Computed change in volume per atom, substitution energy, maximum gap near the Fermi level and distance to the site's neighbours for a set of tin-doped crystals

Table 1 gives calculated values of change in volume per atom, substitution energy, maximum gap near the Fermi level and distance to the site's neighbours for 11 tin-doped crystals. The calculations used PBEsol and were run in the unnamed plane-wave code.

```
crystal	crystal structure	defect	change in volume (%)	substitution energy (eV)	max. gap near the Fermi level (eV)	mean distance to neighbours (Å)
Al3Sb2P	Imm2	Sn-doped, cell of 30 atoms	1.671	1.0	0.4	2.76
AlSb	zinc blende	Sn-doped, cell of 32 atoms	0.110	1.0	1.0	2.64
CdP2	Pna2_1	Sn-doped, cell of 24 atoms	3.121	1.3	0.7	2.49
RuP3	P-1	Sn-doped, cell of 48 atoms	1.632	2.5	0.8	2.45
Y2AgAuO4	P-6m2	Sn-doped, cell of 32 atoms	-0.491	6.1	0.8	2.20
VGaC2	Cm	Sn-doped, cell of 40 atoms	1.275	0.4	0.5	2.14
ScAlGa2O6	R3	Sn-doped, cell of 40 atoms	4.279	5.9	3.2	2.13
YGaO3	Pnma	Sn-doped, cell of 40 atoms	3.387	3.1	3.4	2.12
GeO2	P4_2/mnm	Sn-doped, cell of 48 atoms	1.816	0.6	1.5	2.02
AlGa3O6	Cm	Sn-doped, cell of 30 atoms	3.529	2.9	1.9	2.02
SiO2	P1	Sn-doped, cell of 48 atoms	2.337	4.8	4.3	1.93
```

Of the crystals listed, Sn-doped SiO2 has the largest maximum gap near the Fermi level, at 4.3 eV. The smallest maximum gap near the Fermi level belongs to Sn-doped Al3Sb2P, at 0.4 eV. Crystals with a larger maximum gap near the Fermi level tend to have a smaller distance to the site's neighbours. The trend does not hold for Sn-doped AlSb relative to Sn-doped VGaC2. The maximum gap near the Fermi level is larger for Sn-doped AlSb (1.0 eV) than for Sn-doped VGaC2 (0.5 eV). The distance to the site's neighbours of Sn-doped AlSb (2.64 Å) is nonetheless larger than that of Sn-doped VGaC2 (2.14 Å). The comparison of Sn-doped ScAlGa2O6 with Sn-doped GeO2 gives a further counterexample. Although Sn-doped ScAlGa2O6 has a larger maximum gap near the Fermi level than Sn-doped GeO2 (3.2 eV against 1.5 eV), its distance to the site's neighbours is larger (2.13 Å against 2.02 Å). Averaged over the 6 crystals that contain oxygen, the maximum gap near the Fermi level is 2.5 eV. For the rest of the table the mean is 0.7 eV.

The defect energies assume exchange of atoms with the pure elements. The defects themselves are neutral.